The table below holds 8 crystals of space group P-6m2. Its columns give the volume per atom, density, density of states near the Fermi level and formation energy. The values come from calculations with TPSS in VASP 6.6.1.

```
crystal,volume per atom (Å³),density (g/cm³),DOS within 0.2 eV of the Fermi level (states/eV per atom),formation energy (eV/atom)
NiMo5,15.065,9.892,1.1,0.36
NiIr5,13.848,20.380,1.3,0.09
NiRu5,13.116,11.902,1.0,0.05
BaPtSn,29.554,8.449,0.8,-0.73
BaPtGe,26.490,8.463,0.9,-0.74
TaNbCN,11.221,11.094,0.5,-0.77
BaPtSb,29.653,8.478,0.7,-0.92
ZrHfN2,11.860,10.421,0.3,-1.82
```

Of all crystals in the table, NiMo5 has the highest formation energy, at 0.36 eV/atom. The lowest formation energy belongs to ZrHfN2, at -1.82 eV/atom. Crystals with a higher density of states near the Fermi level mostly have a higher formation energy as well. This is a tendency, not a strict rule. An exception appears with NiIr5 and NiMo5. Of the two, NiIr5 has the higher density of states near the Fermi level: 1.3 states/eV per atom versus 1.1 states/eV per atom. Its formation energy, however, is lower: 0.09 eV/atom versus 0.36 eV/atom. Consider the 3 crystals that contain nickel. Their formation energy averages 0.17 eV/atom. For all other crystals, the average is -1.00 eV/atom.